Computed minimum optical phonon frequency, Young's modulus and maximum zone-centre phonon frequency without LO shift of selected crystals that contain sulfur

The minimum optical phonon frequency, Young's modulus and maximum zone-centre phonon frequency without LO shift in this table were calculated for 10 crystals that contain sulfur with PET-OMat-S. The calculations were run in UPET.

| crystal | structure | min. optical phonon at Γ (cm⁻¹) | Young's modulus (GPa) | max. phonon at Γ, no LO shift (cm⁻¹) |
|---|---|---|---|---|
| MnReS4 | P2/m | 154.60 | 224.93 | 442.77 |
| ZnCo4NiS8 | F-43m | 108.74 | 100.18 | 396.97 |
| Mg2NbAlS6 | R3 | 101.86 | 53.93 | 384.04 |
| Zr4BS2N | P-3m1 | 95.65 | 240.81 | 567.46 |
| Hf2SiGeS2 | P-4m2 | 94.41 | 207.49 | 316.63 |
| Cd3TeSeS | Imm2 | 35.43 | 40.78 | 231.66 |
| Cd2Hg2TeS3 | P3m1 | 19.42 | 38.06 | 269.76 |
| Ge4Sn3S7 | C2/m | −95.95 | 75.30 | 235.56 |
| LaNi2PbS6 | Fm-3m | −148.84 | 33.85 | 368.56 |
| Sr4NbSbS8 | C2/m | −154.85 | 51.62 | 347.23 |

Crystals with a higher Young's modulus mostly also have a higher minimum optical phonon frequency. Zr4BS2N goes against this trend. Its Young's modulus is higher than that of ZnCo4NiS8, 240.81 GPa against 100.18 GPa. Yet its minimum optical phonon frequency is lower, 95.65 cm⁻¹ against 108.74 cm⁻¹. Among these crystals, Zr4BS2N has the highest Young's modulus, at 240.81 GPa, and LaNi2PbS6 the lowest, at 33.85 GPa. The phonon frequencies are listed in the table below. Imaginary frequencies are written as negative numbers, and any of them means that the structure is not stable in this form.